### Calculated band gaps across crystals that contain molybdenum

We run GPAW 26.7.0 with rSCAN on 6 crystals that contain molybdenum and report their calculated band gaps in the table. The crystal structures stem from an earlier rVV10 relaxation. The formula alone fixes the mean atomic mass, so the calculations do not affect it.

```
crystal,band gap (eV),mean atomic mass (u)
WMo3Te8 (P-6m2),0.81,124.37
MoS2 (P6_3/mmc),0.97,53.36
ReMoTe4 (P-6m2),0.00,132.09
WMoTe4 (P-6m2),0.85,131.70
WMo3Se8 (P-6m2),0.93,91.95
WMo3S8 (P-6m2),0.93,60.68
```

A larger band gap tends to go with a lower mean atomic mass in this set. One exception involves WMoTe4 and WMo3Te8. The band gap of WMoTe4 is larger (0.85 eV against 0.81 eV), but its mean atomic mass is higher (131.70 u against 124.37 u).